## Status of the minimum optical phonon frequency and maximum zone-centre phonon frequency without LO shift calculations for crystals that contain tantalum

In this round I calculated minimum optical phonon frequency and maximum zone-centre phonon frequency without LO shift for 17 crystals that contain tantalum using UPET with PET-OMAD-S, and I list the values here. The column of mean atomic mass is derived from the formula of each crystal rather than calculated.

```
crystal            min. optical phonon at Γ (cm⁻¹)  mean atomic mass (u)  max. phonon at Γ, no LO shift (cm⁻¹)
Zr2TaVSi4 (Pmmm)                             -89.0                 65.83                                   376
TiTaWC (P-6m2)                               -41.8                106.17                                   676
BaTaSe2 (P-6m2)                              -33.8                119.06                                   258
Ta2As3 (Pnma)                                 11.0                117.33                                   266
TaCu3Te4 (P-43m)                              53.5                110.25                                   220
TaCuSe3 (Amm2)                                53.8                 96.28                                   243
ZrTa (Cmmm)                                   62.1                136.09                                   132
Ta6VC7 (Immm)                                 66.4                 87.19                                   723
TaNb2WP4 (R3m)                                74.7                 84.31                                   420
Ta2CdMo (Heusler)                            101.4                142.56                                   195
TaVN (P4/nmm)                                104.1                 81.97                                   575
Ti2Ta2NbC5 (Imm2)                            110.5                 61.06                                   658
TaAgPtRu (F-43m)                             125.0                146.24                                   196
Ta3WC2N2 (Cm)                                141.8                 97.34                                   698
ScTaB2 (Pmn2_1)                              145.0                 61.88                                   687
Zr2TaC3 (I4/mmm)                             152.6                 66.57                                   659
YTaB4 (Pmmm)                                 181.9                 52.18                                   841
```

YTaB4 comes out with the highest maximum zone-centre phonon frequency without LO shift in the table, 841 cm⁻¹, while the lowest maximum zone-centre phonon frequency without LO shift, 132 cm⁻¹, belongs to ZrTa. As far as I can see, the mean atomic mass tends to run against the maximum zone-centre phonon frequency without LO shift: where the maximum zone-centre phonon frequency without LO shift is higher, the mean atomic mass is usually lower. The trend does not hold for Ta3WC2N2 and Zr2TaVSi4. Although the maximum zone-centre phonon frequency without LO shift of Ta3WC2N2 is higher (698 cm⁻¹ compared with 376 cm⁻¹), its mean atomic mass of 97.34 u is higher than the 65.83 u of Zr2TaVSi4. TiTaWC and ScTaB2 have nearly the same maximum zone-centre phonon frequency without LO shift (676 cm⁻¹ and 687 cm⁻¹), yet their mean atomic mass differs clearly, at 106.17 u against 61.88 u. I split the table: the mean maximum zone-centre phonon frequency without LO shift is 683 cm⁻¹ for the 5 crystals that contain carbon and 367 cm⁻¹ for the remaining ones.

In the table of phonon frequencies, I list imaginary frequencies as negative numbers. A negative entry therefore means that the structure is not stable in this form.